# Computed mean nearest-neighbour distance and density across crystals that contain tin

Calculations with UPET at the PET-MAD-S 1.6 level have now been completed for 11 crystals that contain tin, and the table gives their mean nearest-neighbour distance and density.

```
crystal	mean nearest-neighbour distance (Å)	density (g/cm³)
SnH5CI3N2 (Amm2)	1.7025	3.529
SiGeSn2O8 (P1)	1.7752	3.595
GeSnC2 (R3m)	1.8254	6.167
SnGeSiC (R3m)	2.0906	5.196
Si7Sn (Pm)	2.3823	3.010
Si2Ge3Sn (C222)	2.4528	4.601
CdSnAs2 (I-42d)	2.6365	5.575
CdSnAs2 (R-3m)	2.8283	6.979
AgSnSe2 (R-3m)	2.8349	6.893
ZrTi2Cd2Sn2 (Fmmm)	2.8490	7.570
SnSe (CsCl type)	3.1713	6.685
```

Where the density is higher, the mean nearest-neighbour distance is usually larger too. Against this trend, GeSnC2 has a higher density than Si2Ge3Sn (6.167 g/cm³ and 4.601 g/cm³), but its mean nearest-neighbour distance of 1.8254 Å is smaller than the 2.4528 Å of Si2Ge3Sn.